Ionisation energy and band gap across films with (11-20) faces

For 6 films with (11-20) faces we calculated the ionisation energy and band gap with PBE in CP2K, and the table collects those values. The structures weren't relaxed again. They had been relaxed with LDA before.

```
crystal             crystal structure    film  ionisation energy (eV)  band gap (eV)
Al2Ga3As2P3(11-20)                R3m   7.8 Å                   5.414           1.17
Cd5Te4S(11-20)                    R3m   4.5 Å                   5.064           2.26
GaInSb2(11-20)                   P3m1   4.4 Å                   5.061           1.28
ZnCdTeSe(11-20)                   R3m  12.7 Å                   5.107           1.17
Li5Br2Cl3(11-20)                 R-3m   3.6 Å                   6.823           4.88
InAgAsI(11-20)                    R3m   8.6 Å                   5.269           1.36
```

Among these crystals, Li5Br2Cl3(11-20) has the highest ionisation energy, 6.823 eV, while GaInSb2(11-20) has the lowest, 5.061 eV. Knowing the band gap of a crystal in this table doesn't really tell you much about its ionisation energy.